## Results for crystals with the cubic perovskite structure: effective hole mass, minimum optical phonon frequency, formation energy and transverse speed of sound

The table lists the effective hole mass, minimum optical phonon frequency, formation energy and transverse speed of sound of 7 crystals with the cubic perovskite structure, as calculated with r2SCAN in VASP.

| crystal | hole mass (mₑ) | min. optical phonon at Γ (cm⁻¹) | formation energy (eV/atom) | transverse speed of sound (km/s) |
|---|---|---|---|---|
| CsPbBr3 | 0.2 | 12.7 | -1.59 | 1.4 |
| CsPbCl3 | 0.2 | 14.3 | -1.75 | 1.6 |
| CsGeBr3 | 0.1 | -105.4 | -1.34 | 1.9 |
| LaScO3 | 0.7 | -147.9 | -3.69 | 4.1 |
| ScGaO3 | 0.7 | -293.4 | -2.34 | 4.4 |
| SnSiO3 | 0.4 | -118.2 | -1.88 | 4.5 |
| CaTiO3 | 1.2 | -106.5 | -3.43 | 5.4 |

The highest transverse speed of sound in the table is found for CaTiO3 (5.4 km/s), the lowest for CsPbBr3 (1.4 km/s). Where the effective hole mass is larger, the transverse speed of sound is usually higher too.

Not all crystals follow this pattern. For CsPbBr3, the effective hole mass is 0.2 mₑ and thus larger than the 0.1 mₑ of CsGeBr3, while the transverse speed of sound of CsPbBr3 (1.4 km/s) is lower than that of CsGeBr3 (1.9 km/s). A mean transverse speed of sound of 4.6 km/s is found for the 4 crystals that contain oxygen. For the others, the mean is 1.6 km/s. Imaginary phonon frequencies are listed as negative values in the table. Where such values occur, the structure is not stable in the given form.